Calculations with PBEsol in Quantum ESPRESSO give the density, band gap and density of states near the Fermi level of the 12 crystals of space group R-3c shown in the table.

```
crystal  density (g/cm³)  band gap (eV)  DOS within 0.2 eV of the Fermi level (states/eV per atom)
LiBiSe3              6.3           0.00                                                      0.510
V2O3                 5.3           0.00                                                      0.888
NaMoO3               4.9           0.00                                                      0.215
TiBiO3               8.5           0.00                                                      0.421
ZnWO3                9.4           0.00                                                      0.413
Au2I3                8.6           0.00                                                      0.824
Fe2O3                6.3           0.00                                                      0.793
FeCO3                4.1           0.00                                                      0.924
Na2Br3               3.4           0.00                                                      0.835
Ru2O3                8.1           0.00                                                      0.645
Li2Br3               3.8           0.00                                                      1.031
K2Br3                3.0           0.00                                                      1.014
```

The density is highest for ZnWO3 and lowest for K2Br3, at 9.4 g/cm³ and 3.0 g/cm³ respectively. Crystals with a higher density tend to have a lower density of states near the Fermi level. An exception: Au2I3 has a higher density than NaMoO3 (8.6 g/cm³ and 4.9 g/cm³), but the density of states near the Fermi level of Au2I3, 0.824 states/eV per atom, is higher than that of NaMoO3, 0.215 states/eV per atom.